The table lists the band gaps of 11 crystals of space group P-4m2 that contain oxygen, calculated with r2SCAN in the unnamed plane-wave code. The structures were relaxed beforehand with PBEsol, a different method. Mean atomic masses come from the formulas, not from the calculations.

| crystal | band gap (eV) | mean atomic mass (u) |
|---|---|---|
| Hf4SiGeSn2O16 | 3.851 | 55 |
| ScNbO4 | 2.290 | 34 |
| MgZnO2 | 2.510 | 30 |
| YTaO4 | 2.881 | 56 |
| ZnNiO2 | 0.000 | 39 |
| LuNbO4 | 1.743 | 55 |
| TiNbO4 | 0.000 | 34 |
| LaNbO4 | 1.762 | 49 |
| TiTaO4 | 0.000 | 49 |
| Gd2O3 | 1.641 | 72 |
| ZnCoO2 | 0.183 | 39 |

No clear trend connects band gap with mean atomic mass in this table.